Calculations with SevenNet-0+D3(BJ) in SevenNet 0.13.0 supplied the formation energy, volume per atom and transverse speed of sound shown here for 10 crystals of 5 elements. Unlike the other columns, the mean atomic mass comes directly from the formula, not from calculation.

```
crystal,structure,formation energy (eV/atom),mean atomic mass (u),volume per atom (Å³),transverse speed of sound (km/s)
Zn2BeCdTe2Se2,Cmm2,-0.4840,83.2,25.010,1.697
NaLi3Ta2Nb2O12,Cm,-2.4641,39.2,14.822,1.890
AlGa2InSbAs3,P3m1,-0.2197,78.5,25.545,1.898
SrCa2Ga3Ge3H3,R3,-0.5187,49.8,17.524,1.901
Al2In4AsPN4,Cm,-0.1864,56.3,17.285,2.177
Ba4Zr2HfPbO12,I4/mmm,-3.0128,65.5,15.211,3.412
K2BaMgP2O8,P-3m1,-2.7096,30.7,13.263,3.418
YScSiGeO7,P1,-2.9858,31.5,12.757,3.474
BaSrHfTiO6,Pmmm,-3.3617,54.7,13.367,3.808
ScTaSiGeO8,I-4m2,-2.7228,37.9,10.949,3.894
```

Sorting by volume per atom shows a tendency: the larger the volume per atom, the lower the transverse speed of sound, with some departures. Consider SrCa2Ga3Ge3H3 and NaLi3Ta2Nb2O12. Although the volume per atom of SrCa2Ga3Ge3H3 is larger (17.524 Å³ against 14.822 Å³), its transverse speed of sound is higher: 1.901 km/s against 1.890 km/s. At 3.894 km/s, the transverse speed of sound of ScTaSiGeO8 is the highest listed. Zn2BeCdTe2Se2 sits at the other end with 1.697 km/s. Splitting the table, the 6 crystals that contain oxygen average 3.316 km/s in transverse speed of sound, while the others average 1.918 km/s.

Calculations like these say nothing about whether all the crystals can be made. Some of them exist only on paper.